Below, the transverse speed of sound and elastic constant C13 of 13 crystals that contain tungsten are shown. These values were obtained from PBEsol calculations in the unnamed plane-wave code.

```
crystal            transverse speed of sound (km/s)  C13 (GPa)
HfWSi (P3m1)                                    1.7        148
Nb3W5 (R32)                                     2.3        229
TiAgRuW (P4mm)                                  2.4        168
Pt2WMo5 (P-4m2)                                 2.6        169
Al5PtW2 (P4/mmm)                                2.7        113
CoNi2W2Si4 (P3m1)                               2.9        150
Nb3Al2W3 (R32)                                  2.9        164
Al2W3Mo3 (R32)                                  3.4        175
WMoC (P3m1)                                     3.5        232
Al5AgWMo (P4/mmm)                               3.6         78
Ru8W (I4/mmm)                                   3.7        259
V2W3C5 (P-6m2)                                  4.3        172
WSi2 (I4/mmm)                                   4.5        100
```

No clear tendency links the transverse speed of sound to the elastic constant C13 in these data. Averaged over the 4 crystals that contain aluminium, the elastic constant C13 is 132 GPa. Averaged over the others, it is 181 GPa.